The table below lists the volume per atom and density of 12 crystals of space group P4/nmm, as calculated with LDA in Quantum ESPRESSO 7.5. Unlike the other columns, the mean atomic mass is obtained from the formula alone and not from the calculations.

| crystal | volume per atom (Å³) | mean atomic mass (u) | density (g/cm³) |
|---|---|---|---|
| NaMgSb | 25.71 | 56.4 | 3.64 |
| LaIO | 24.55 | 93.9 | 6.35 |
| HfGeTe | 20.24 | 126.2 | 10.36 |
| PbClF | 18.98 | 87.2 | 7.63 |
| HfGeSe | 17.84 | 110.0 | 10.24 |
| TiNbSe | 17.26 | 73.2 | 7.05 |
| HfGeS | 16.48 | 94.4 | 9.51 |
| CoSe | 16.27 | 69.0 | 7.04 |
| TaPt | 16.09 | 188.0 | 19.41 |
| AuPt | 15.60 | 196.0 | 20.87 |
| TaNi | 13.70 | 119.8 | 14.52 |
| TaCrN | 10.65 | 82.3 | 12.84 |

The volume per atom and the density tend to move in opposite directions: where the volume per atom is larger, the density is mostly lower. One departure from this pattern concerns HfGeTe and CoSe. The volume per atom of HfGeTe is larger (20.24 Å³ against 16.27 Å³), while its density is higher (10.36 g/cm³ against 7.04 g/cm³). The higher density of HfGeTe compared with CoSe comes from its mean atomic mass, 126.2 u as opposed to 69.0 u, which more than offsets its larger volume per atom. Among the crystals listed, NaMgSb has the largest volume per atom, at 25.71 Å³, and TaCrN the smallest, at 10.65 Å³. A mean volume per atom of 13.48 Å³ is found for the 3 entries that contain tantalum, compared with 19.21 Å³ for the rest of the table. Although the volume per atom of CoSe (16.27 Å³) is close to that of TaPt (16.09 Å³), their density values, 7.04 g/cm³ and 19.41 g/cm³, are distinctly different.